The density of states near the Fermi level and net spin moment per atom below are computed values. We got them with PBEsol in Quantum ESPRESSO, for 8 crystals that contain cobalt. We didn't relax the structures in this step. They'd been relaxed with PBE before. The mean atomic mass is here for reference. It's fixed by the formula, not computed.

\begin{tabular}{lrrr}
\hline
crystal & DOS within 0.2 eV of the Fermi level (states/eV per atom) & net moment per atom (μB) & mean atomic mass (u) \\
\hline
ZrCoH3 (Cmcm) & 0.445 & 0.11 & 31 \\
Co2Pt4Ge3 (Amm2) & 0.680 & 0.17 & 124 \\
Cd2Co3Ni3C2 (P4mm) & 0.768 & 0.07 & 60 \\
CoCuPt (I4mm) & 0.919 & 0.73 & 106 \\
Co2NiPd (Pmm2) & 1.042 & 1.17 & 71 \\
CoNiB (Ima2) & 1.107 & 0.27 & 43 \\
CoRu (P3m1) & 1.119 & 0.65 & 80 \\
Co5Ru3 (Pmm2) & 1.144 & 0.82 & 75 \\
\hline
\end{tabular}

Put the net spin moment per atom next to the density of states near the Fermi level. Mostly, when one goes up, so does the other. Here's an exception. The net spin moment per atom of CoCuPt, 0.73 μB, is larger than the 0.27 μB of CoNiB. Even so, the density of states near the Fermi level of CoCuPt is lower: 0.919 states/eV per atom, where CoNiB has 1.107 states/eV per atom. Another exception is Co2NiPd and CoRu. Of the two, Co2NiPd has the larger net spin moment per atom, 1.17 μB to 0.65 μB. Yet the density of states near the Fermi level of Co2NiPd is lower, 1.042 states/eV per atom to 1.119 states/eV per atom.